**Band gaps computed for crystals that contain yttrium**

I calculated the band gaps of 8 crystals that contain yttrium with LDA, using FLEUR, and the values are collected in the table below. The atomic positions and cells were taken from a prior PBE relaxation. Keep in mind that the mean atomic mass is not a computed result. It is fixed by the composition.

| crystal | structure | mean atomic mass (u) | band gap (eV) |
|---|---|---|---|
| Gd2YSbC | P4/mmm | 107.44 | 0.00 |
| YIn3N4 | Pm-3m | 61.17 | 0.00 |
| YMg | CsCl type | 56.61 | 0.00 |
| Ba2YNbO6 | Fm-3m | 55.25 | 2.93 |
| Y2Al5In | I4/mmm | 53.44 | 0.00 |
| YSc2AlIn2N6 | C2 | 43.29 | 1.49 |
| LaYAl2O6 | I-42m | 37.78 | 3.58 |
| YAl3N4 | Cm | 28.23 | 2.38 |

There is a loose tendency for crystals with a larger band gap to have a lower mean atomic mass. Ba2YNbO6 and YSc2AlIn2N6 don't fit the trend. Although Ba2YNbO6 has the larger band gap (2.93 eV versus 1.49 eV), its mean atomic mass is higher: 55.25 u against 43.29 u. For the 3 crystals that contain indium I get a mean band gap of 0.50 eV, against 1.78 eV for all the others. These results don't show which of the crystals can be made. Some of them exist only on paper.